Here you find 8 indium vacancies. For each of them, the maximum shift of a host atom and outward shift of the neighbours were calculated with SevenNet-l3i5 in SevenNet 0.13.0, and the table shows the results.

| crystal | crystal structure | defect | max. shift of a host atom (Å) | mean outward shift of neighbours (Å) |
|---|---|---|---|---|
| Ga2InBi3 | P3m1 | In vacancy, cell of 23 atoms | 0.4 | -0.396 |
| Al2In2AsP3 | R3m | In vacancy (next to 4 P), cell of 31 atoms | 0.3 | -0.257 |
| GaIn4As3P2 | R3m | In vacancy (site 4 of 4), cell of 29 atoms | 0.3 | -0.220 |
| In6SbP5 | Cm | In vacancy (site 6 of 6), cell of 35 atoms | 0.2 | -0.172 |
| Ac3In | P6_3/mmc | In vacancy, cell of 23 atoms | 0.1 | 0.059 |
| Sc4In3N7 | C2/m | In vacancy (site 2 of 2), cell of 27 atoms | 0.2 | 0.139 |
| YSc2InN4 | C2/m | In vacancy, cell of 31 atoms | 0.2 | 0.161 |
| AlGaIn2O6 | P-6m2 | In vacancy, cell of 29 atoms | 0.2 | 0.241 |

The largest outward shift of the neighbours in the table belongs to the In vacancy in AlGaIn2O6 and the smallest outward shift of the neighbours to the In vacancy in Ga2InBi3. In most cases, the crystals whose outward shift of the neighbours is larger are those whose maximum shift of a host atom is smaller. One exception is the In vacancy in AlGaIn2O6, whose outward shift of the neighbours of 0.241 Å is larger than the 0.059 Å of the In vacancy in Ac3In, whilst its maximum shift of a host atom, 0.2 Å, is larger than 0.1 Å.